**Formation energy and mean nearest-neighbour distance across a set of crystals that contain zinc**

In GPAW, with PW91, the formation energy and mean nearest-neighbour distance were calculated for 20 crystals that contain zinc, and the table reports the results.

```
crystal,formation energy (eV/atom),mean nearest-neighbour distance (Å)
Y2ZnCu (Heusler),-0.315,3.05
BaZn2Ga2 (P4/nmm),-0.342,2.83
KZn2Ga2 (P4/nmm),-0.051,2.81
TiZn (R-3m),-0.043,2.80
ZrZn2 (cubic Laves),-0.285,2.76
SrZn2Ga2 (P4/nmm),-0.360,2.74
TiZn (CsCl type),-0.192,2.72
ZnSe (NiAs type),-0.406,2.69
CaZn2Ga2 (P4/nmm),-0.347,2.67
Zn2NiAu (Heusler),-0.178,2.64
ZnHgSiTe4 (I-4),-0.202,2.61
TiZn2Ni (Heusler),-0.222,2.60
ZnSn2SeS2 (P3m1),-0.442,2.56
LiZn2Ni (Heusler),-0.256,2.55
ZnHg2SeS2 (P3m1),-0.354,2.52
ZnCd2SeS2 (P3m1),-0.663,2.50
ZnCdSeS (R3m),-0.706,2.43
Zn4TeSeS2 (P3m1),-0.669,2.41
ZnHgSiSe4 (I-4),-0.456,2.39
ZnHgSiS4 (I-4),-0.575,2.24
```

At 3.05 Å, the mean nearest-neighbour distance of Y2ZnCu is the largest in the set. That of ZnHgSiS4, 2.24 Å, is the smallest. In general, a higher formation energy goes with a larger mean nearest-neighbour distance in this table. Compare Zn2NiAu and BaZn2Ga2. Although the formation energy of Zn2NiAu is higher (-0.178 eV/atom against -0.342 eV/atom), its mean nearest-neighbour distance (2.64 Å) is smaller than the 2.83 Å of BaZn2Ga2. Down one group of the periodic table, the series CaZn2Ga2 2.67 Å, SrZn2Ga2 2.74 Å, BaZn2Ga2 2.83 Å shows a mean nearest-neighbour distance that increases at each step.